# Change in volume per atom, maximum gap near the Fermi level and distance to the site's neighbours in tantalum-doped crystals, calculated values

Below are 12 tantalum-doped crystals. For each, the table gives change in volume per atom, maximum gap near the Fermi level and distance to the site's neighbours as calculated with r2SCAN in the unnamed code.

```
crystal   crystal structure                                                             defect  change in volume (%)  max. gap near the Fermi level (eV)  mean distance to neighbours (Å)
InP                wurtzite                                         Ta-doped, cell of 36 atoms                 -0.38                                 0.7                             2.46
KNbO3                  Amm2                                         Ta-doped, cell of 40 atoms                 -0.33                                 2.5                             2.01
LiZrAlPd              F-43m                                         Ta-doped, cell of 32 atoms                 -0.73                                 0.9                             2.68
ZrSiO4             I4_1/amd                                         Ta-doped, cell of 48 atoms                 -0.39                                 4.1                             2.17
YVO4                 I4_1/a                                         Ta-doped, cell of 24 atoms                  1.60                                 3.2                             1.86
CaF2               fluorite                                         Ta-doped, cell of 24 atoms                 -1.38                                 6.7                             2.30
Ba2ZrO4              I4/mmm                                         Ta-doped, cell of 35 atoms                 -0.87                                 3.4                             2.02
NbGaO4                 P2/c                                         Ta-doped, cell of 48 atoms                 -0.03                                 3.6                             2.00
LiNbO3                  R-3                                         Ta-doped, cell of 40 atoms                  0.00                                 4.4                             2.00
ZrSiC2               P6_3mc                                         Ta-doped, cell of 32 atoms                 -1.09                                 0.7                             2.05
WO3                    Pmmn  Ta-doped, −1% biaxial strain in the (100) plane, cell of 32 atoms                  0.90                                 1.1                             1.96
ThGeO4             I4_1/amd                                         Ta-doped, cell of 36 atoms                 -3.16                                 3.4                             2.24
```

There is no clear link between maximum gap near the Fermi level and distance to the site's neighbours here.